The change in volume per atom, substitution energy and distance to the site's neighbours of 15 lithium-doped crystals are given below. Each value is a calculated result. The calculations used PET-OMat-S in UPET 0.3.1.

| crystal | crystal structure | defect | change in volume (%) | substitution energy (eV) | mean distance to neighbours (Å) |
|---|---|---|---|---|---|
| Au | I4/mmm | Li-doped, +1.6% biaxial strain in the (001) plane, cell of 27 atoms | -0.77 | -1.62 | 2.8897 |
| Pd | fcc | Li-doped, cell of 27 atoms | -0.71 | -1.16 | 2.7534 |
| MgPd5P | P4/mmm | Li-doped, cell of 28 atoms | -0.63 | 1.00 | 2.8153 |
| BaMg2Ge2 | I4/mmm | Li-doped, cell of 25 atoms | -0.56 | -0.15 | 2.7877 |
| MgCdTe2 | P-4m2 | Li-doped, cell of 32 atoms | -0.52 | 0.33 | 2.7614 |
| CaMg2Bi2 | P-3m1 | Li-doped, cell of 30 atoms | -0.50 | -0.11 | 2.9522 |
| Mg4SiGe | P4/mmm | Li-doped, cell of 24 atoms | -0.46 | -0.05 | 2.7583 |
| MgZnO2 | Pmmm | Li-doped, cell of 48 atoms | -0.38 | 1.71 | 2.1716 |
| Mg3Sc2Ru | P4/mmm | Li-doped, cell of 54 atoms | -0.34 | -0.09 | 3.1429 |
| AlRu | CsCl type | Li-doped, cell of 32 atoms | -0.32 | 2.30 | 2.6073 |
| Mg3ZnO4 | Pm-3m | Li-doped, cell of 64 atoms | -0.14 | -1.31 | 2.1684 |
| Cu | fcc | Li-doped, cell of 27 atoms | 0.09 | -0.23 | 2.5554 |
| SrMgF4 | Cmc2_1 | Li-doped, cell of 24 atoms | 0.35 | 5.13 | 2.0657 |
| ZnIn2S4 | spinel | Li-doped, cell of 28 atoms | 0.97 | -0.37 | 2.4633 |
| CaMgF4 | Cmmm | Li-doped, cell of 24 atoms | 2.18 | 5.03 | 2.3331 |

Of all crystals here, Li-doped CaMgF4 has the largest change in volume per atom. Its value is 2.18 %. The smallest change in volume per atom is that of Li-doped Au, at -0.77 %. The change in volume per atom mostly falls as the distance to the site's neighbours grows. A few crystals may break this pattern. Li-doped Mg3Sc2Ru and Li-doped Pd go against this tendency. Li-doped Mg3Sc2Ru has the larger distance to the site's neighbours, 3.1429 Å against 2.7534 Å. Yet its change in volume per atom is larger, -0.34 % against -0.71 %.

Each defect is neutral. Its energy assumes that atoms come from or go to the pure elements.